Crystals that contain gallium: effective electron mass and band gap

We calculated the effective electron mass and band gap of 10 crystals that contain gallium with LDA, using CP2K, and collect the values below. All crystals entered the calculations in structures previously relaxed with PBEsol. The mean atomic mass listed here is derived from the formula rather than calculated.

```
crystal       structure  electron mass (mₑ)  band gap (eV)  mean atomic mass (u)
VGaC2            P6_3mc                0.65          0.342                  36.2
Sc2Al2GaSb5          Cc                0.64          0.733                  82.2
Zn2GaAgO4          P2/m                0.42          0.634                  46.5
Al2GaN3           P-3m1                0.35          2.599                  27.6
Ga2SiGeO7            Cm                0.32          2.644                  32.0
ScGa3O6              Cm                0.30          2.606                  35.0
Sc2Zn2GaInO8         Cm                0.26          1.709                  38.1
Zn2AlGa2InO8         Pm                0.22          1.424                  38.6
GaInO3              R3c                0.18          1.639                  46.5
AlGa3SbAsP2        Amm2                0.15          0.387                  61.8
```

We find no clear link between the mean atomic mass and the effective electron mass for this set of crystals. The effective electron mass spans from 0.15 mₑ for AlGa3SbAsP2 to 0.65 mₑ for VGaC2.